Maximum atomic spin moment and gap between filled and empty levels for a set of point defects in crystals that contain caesium

With PBEsol in Quantum ESPRESSO, the maximum atomic spin moment and gap between filled and empty levels were calculated for 12 point defects in crystals that contain caesium. The table collects the results.

| crystal | crystal structure | defect | max. spin moment of an atom (μB) | gap between filled and empty levels (eV) |
|---|---|---|---|---|
| CsKF2 | P4/mmm | F vacancy (next to 4 Cs and 2 K), cell of 31 atoms | 0.0 | 0.000 |
| Cs2SiF6 | Fm-3m | Cs vacancy, cell of 35 atoms | 0.0 | 0.000 |
| CsI | rock salt | Cs vacancy, cell of 31 atoms | 0.1 | 0.000 |
| Cs2Ni3P2I2 | Fmm2 | 8.33% Cu | 0.1 | 0.071 |
| CsAuTe | Pmma | Sb-doped, −2.4% biaxial strain in the (001) plane, cell of 24 atoms | 0.2 | 0.000 |
| CsCaF3 | cubic perovskite | Ca vacancy, cell of 34 atoms | 0.2 | 0.000 |
| CsICl2 | R-3m | Te-doped, cell of 32 atoms | 0.3 | 0.000 |
| CsCl | CsCl type | Cl interstitial, cell of 33 atoms | 0.4 | 0.607 |
| CsHF2 | I4/mcm | Cu interstitial, cell of 33 atoms | 0.5 | 0.773 |
| Cs2YAgBr6 | Fm-3m | H interstitial, cell of 31 atoms | 0.7 | 2.078 |
| CsAlMo2O8 | P-3m1 | Mo vacancy, cell of 35 atoms | 1.6 | 1.257 |
| Cs2TiCu2Se4 | P4_2/mcm | Mn-doped, cell of 36 atoms | 3.5 | 0.332 |

Crystals with a larger maximum atomic spin moment mostly have a larger gap between filled and empty levels as well, though the rule does not hold for every pair. One exception is Te-doped CsICl2: its maximum atomic spin moment is larger than that of Cs2Ni3P2I2 with 8.33% Cu (0.3 μB against 0.1 μB), yet its gap between filled and empty levels is smaller, at 0.000 eV against 0.071 eV. With a maximum atomic spin moment of 3.5 μB against 0.5 μB for the Cu interstitial in CsHF2, Mn-doped Cs2TiCu2Se4 has the larger maximum atomic spin moment of the two. Here too the tendency fails, since the gap between filled and empty levels of Mn-doped Cs2TiCu2Se4 (0.332 eV) is smaller than that of the Cu interstitial in CsHF2 (0.773 eV).